## Density, net spin moment per atom and lattice parameter a of crystals of space group P-42m

Using VASP, I obtained the density, net spin moment per atom and lattice parameter a of 8 crystals of space group P-42m at the PBE level. These calculated values are listed in the table.

| crystal | density (g/cm³) | net moment per atom (μB) | a (Å) |
|---|---|---|---|
| MnAg7As4 | 7.30 | 0.25 | 6.358 |
| NaLi2CuMoSe4 | 3.68 | 0.22 | 6.297 |
| Li7MnAs4 | 2.94 | 0.17 | 6.135 |
| Ga2FeTe4 | 5.39 | 0.00 | 5.975 |
| Ga2CoTe4 | 5.55 | 0.00 | 5.964 |
| Hf2TiNbO8 | 8.01 | 0.08 | 5.089 |
| Hf2TiVO8 | 7.68 | 0.08 | 5.088 |
| Mn4H5 | 5.49 | 1.32 | 4.000 |

The net spin moments per atom and densities in the table do not vary together in any evident manner.